The minimum direct gap and energy above the bulk given here for 11 sheets that contain tellurium are results of rev-vdW-DF2 calculations run in VASP.

| crystal | form | minimum direct gap (eV) | energy above the bulk (J/m²) |
|---|---|---|---|
| Al8Te2Se3S3 | single layer | 1.371 | 0.25 |
| In4Te2SeS | 2 layers | 0.580 | 0.26 |
| Ga4TeSeS2 | 2 layers | 0.848 | 0.27 |
| AlInTeSe | 3 layers | 0.490 | 0.27 |
| Sc2TeSe2 | 2 layers | 0.929 | 0.33 |
| NbRhTe2Se2 | single layer | 0.443 | 0.36 |
| BiSbTe3 | 2 layers | 0.481 | 0.37 |
| Sb4Te2Se3S | single layer | 1.014 | 0.37 |
| SnPbTe2 | 2 layers | 0.675 | 0.46 |
| GeSnTeS | 2 layers | 0.262 | 0.51 |
| Hg4TeSO8 | 2 layers | 1.554 | 0.71 |

Of all entries, Hg4TeSO8 has the largest minimum direct gap (1.554 eV) and GeSnTeS the smallest minimum direct gap (0.262 eV). The table shows no clear relation between the energy above the bulk and the minimum direct gap.